Maximum shift of a host atom and maximum gap near the Fermi level of barium interstitials in crystals that contain oxygen

We calculated the maximum shift of a host atom and maximum gap near the Fermi level of 6 barium interstitials in crystals that contain oxygen with PBE, using VASP. The results are listed below.

<table>
<tr><th>crystal</th><th>crystal structure</th><th>defect</th><th>max. shift of a host atom (Å)</th><th>max. gap near the Fermi level (eV)</th></tr>
<tr><td>Ba2HfO4</td><td>I4/mmm</td><td>Ba interstitial, cell of 36 atoms</td><td>0.567</td><td>3.05</td></tr>
<tr><td>Ba2ZrSnO6</td><td>I4/m</td><td>Ba interstitial, cell of 31 atoms</td><td>0.641</td><td>2.16</td></tr>
<tr><td>BaTiO3</td><td>P4mm</td><td>Ba interstitial, cell of 31 atoms</td><td>1.224</td><td>2.06</td></tr>
<tr><td>BaSrTi2O6</td><td>R3m</td><td>Ba interstitial, cell of 31 atoms</td><td>1.417</td><td>1.98</td></tr>
<tr><td>BaHf2PbO6</td><td>Pmm2</td><td>Ba interstitial, cell of 31 atoms</td><td>3.216</td><td>1.11</td></tr>
<tr><td>Ba2ZrTiO6</td><td>Fm-3m</td><td>Ba interstitial, cell of 31 atoms</td><td>0.765</td><td>0.30</td></tr>
</table>

Of all entries, the Ba interstitial in Ba2HfO4 has the largest maximum gap near the Fermi level (3.05 eV) and the Ba interstitial in Ba2ZrTiO6 the smallest maximum gap near the Fermi level (0.30 eV). There is a tendency for the maximum gap near the Fermi level to be smaller when the maximum shift of a host atom is larger. The Ba interstitial in BaSrTi2O6 and the Ba interstitial in Ba2ZrTiO6 run counter to this tendency. The maximum shift of a host atom of the Ba interstitial in BaSrTi2O6 (1.417 Å) exceeds that of the Ba interstitial in Ba2ZrTiO6 (0.765 Å), whereas the maximum gap near the Fermi level of the Ba interstitial in BaSrTi2O6 (1.98 eV) is larger than that of the Ba interstitial in Ba2ZrTiO6 (0.30 eV).